The formation energy, density of states near the Fermi level and mean nearest-neighbour distance of crystals that contain titanium

Calculations with PBE in Quantum ESPRESSO yield the formation energy, density of states near the Fermi level and mean nearest-neighbour distance for 13 crystals that contain titanium. These values make up the table.

| crystal | formation energy (eV/atom) | DOS within 0.2 eV of the Fermi level (states/eV per atom) | mean nearest-neighbour distance (Å) |
|---|---|---|---|
| Ti2CuAg (P4/mmm) | 0.011 | 1.4 | 2.7220 |
| TiTa2W3 (P2/m) | -0.039 | 1.0 | 2.7650 |
| TiNbCo6 (P-6m2) | -0.168 | 1.1 | 2.4720 |
| Ti3Sn (Cmcm) | -0.301 | 1.0 | 2.8357 |
| TiWSiC (R3m) | -0.363 | 0.7 | 2.2514 |
| HfTiSiGe (Pmmm) | -0.430 | 0.5 | 2.7023 |
| TiNbSi2 (Pmmm) | -0.444 | 0.6 | 2.6031 |
| TiPt3Si3Ge (Pm) | -0.576 | 0.6 | 2.4667 |
| TiVC2 (P4/mmm) | -0.686 | 0.4 | 2.1114 |
| HfTiC2 (P4/mmm) | -0.880 | 0.1 | 2.2511 |
| TiV4CN4 (P3m1) | -0.992 | 0.5 | 2.0697 |
| Zr2TiN3 (P-3m1) | -1.716 | 0.4 | 2.2294 |
| LaTiSO2 (P4/mmm) | -2.522 | 0.4 | 2.2459 |

The formation energy and the mean nearest-neighbour distance mostly rise together in this table. Compare Ti2CuAg with Ti3Sn. The formation energy is 0.011 eV/atom for Ti2CuAg and -0.301 eV/atom for Ti3Sn. The mean nearest-neighbour distance, however, is 2.7220 Å for Ti2CuAg and 2.8357 Å for Ti3Sn, so it is smaller for Ti2CuAg. Among these crystals, Ti3Sn reaches the largest mean nearest-neighbour distance. The crystal with the smallest mean nearest-neighbour distance is TiV4CN4.

The calculations leave open whether each of these crystals can be made. Some exist only as proposals on paper.